Fermi velocity and lattice parameter a in a set of crystals with the Heusler structure

The following table contains calculated values: the Fermi velocity and lattice parameter a of 14 crystals with the Heusler structure, obtained with AM05 in VASP 6.6.1.

| crystal | mean Fermi velocity (×10⁵ m/s) | a (Å) |
|---|---|---|
| ZrAlCd2 | 3.90 | 6.80 |
| ZrAlGa2 | 4.59 | 6.55 |
| LiPd2Pb | 8.03 | 6.37 |
| FeRu2Pb | 3.56 | 6.22 |
| ZrAlCu2 | 7.18 | 6.17 |
| MgInNi2 | 6.13 | 6.10 |
| LiPd2Ge | 7.18 | 5.99 |
| MnRh2Ge | 3.73 | 5.99 |
| MnGaRh2 | 2.17 | 5.96 |
| MnNi2Sb | 4.55 | 5.96 |
| Ni2CuSb | 6.41 | 5.89 |
| LiPd2Si | 7.65 | 5.87 |
| MnCo2Ge | 5.10 | 5.65 |
| MnGaCo2 | 1.88 | 5.63 |

For this set, the lattice parameter a and the Fermi velocity appear to be unrelated.